### Table of volume per atom, effective hole mass and band gap for crystals that contain aluminium

This section collects volume per atom, effective hole mass and band gap for 15 crystals that contain aluminium. All values are my own PBE+D4 results from CP2K 2026.2.

| crystal | volume per atom (Å³) | hole mass (mₑ) | band gap (eV) |
|---|---|---|---|
| AlGaAg2O4 (Pc) | 13.23 | 2.9 | 0.5 |
| Al2SiO5 (Pnma) | 10.48 | 2.4 | 5.1 |
| AlGaCl6 (C2) | 22.70 | 1.7 | 3.6 |
| AlBN2 (P3m1) | 8.24 | 0.8 | 4.3 |
| AlGaO3 (R3m) | 9.83 | 0.8 | 2.6 |
| Al3GaInP5 (Imm2) | 21.26 | 0.3 | 1.4 |
| AlGa2In3P6 (P31m) | 22.90 | 0.2 | 1.0 |
| Al3SbAs2 (Cm) | 24.84 | 0.2 | 0.8 |
| AlGa2As2P (Imm2) | 22.01 | 0.2 | 1.1 |
| AlGa7As7P (Cm) | 22.60 | 0.1 | 0.6 |
| Al3InSb2As2 (Amm2) | 27.31 | 0.1 | 0.4 |
| AlGa2Sb2P (I-4m2) | 25.88 | 0.1 | 0.5 |
| AlGa2SbAs2 (I-4m2) | 24.82 | 0.1 | 0.3 |
| AlGa2InAs4 (P-4m2) | 24.28 | 0.1 | 0.4 |
| Al2GaIn2Sb5 (Cm) | 31.36 | 0.1 | 0.4 |

At the top end of band gap is Al2SiO5 with 5.1 eV. At the bottom end is AlGa2SbAs2 with 0.3 eV. Where the band gap is larger, the effective hole mass tends to be larger too. Al3GaInP5 and AlGaAg2O4 go against this: Al3GaInP5 has the larger band gap of the two (1.4 eV against 0.5 eV), yet its effective hole mass is smaller (0.3 mₑ against 2.9 mₑ). The 5 crystals that contain antimony have a mean band gap of 0.5 eV, against 2.1 eV for the others.